## Results for point defects in crystals that contain zinc: change in volume per atom and maximum gap near the Fermi level

This section reports calculated values of the change in volume per atom and maximum gap near the Fermi level for 11 point defects in crystals that contain zinc. All calculations were carried out in the unnamed code at the PBEsol level.

```
crystal     crystal structure                                                               defect  change in volume (%)  max. gap near the Fermi level (eV)
InGaZnO4                  R3m                                           As-doped, cell of 28 atoms                   0.3                               1.091
MgZn5O6                    Cm                                           Al-doped, cell of 36 atoms                   0.0                               1.083
MgZn2O3                 I-4m2   Y-doped, −2.4% biaxial strain in the (001) plane, cell of 30 atoms                   2.6                               1.295
MgZnO2                   R-3m  F-doped, −1.5% biaxial strain in the (0001) plane, cell of 52 atoms                   1.1                               2.467
ZnSiN2                  I-42d                                           Cu-doped, cell of 40 atoms                  −0.2                               2.443
Mg3Zn2CdO6               P31m                                           Ga-doped, cell of 36 atoms                   0.5                               1.234
ZnAlGaO4                 Imma                                           Sb-doped, cell of 28 atoms                   5.4                               1.422
ZnSe              zinc blende                                           Cd-doped, cell of 54 atoms                   0.9                               1.186
Mg2Zn2BeS5                R3m                                           Cl-doped, cell of 40 atoms                   1.0                               2.477
ZnCu2GeS4               I-42m                                                                5% Cl                   1.3                               0.337
ZnO                  wurtzite                                            F-doped, cell of 36 atoms                   1.7                               0.624
```

The change in volume per atom ranges from −0.2 % for Cu-doped ZnSiN2 to 5.4 % for Sb-doped ZnAlGaO4. Knowledge of the maximum gap near the Fermi level of a crystal in this table gives little indication of its change in volume per atom.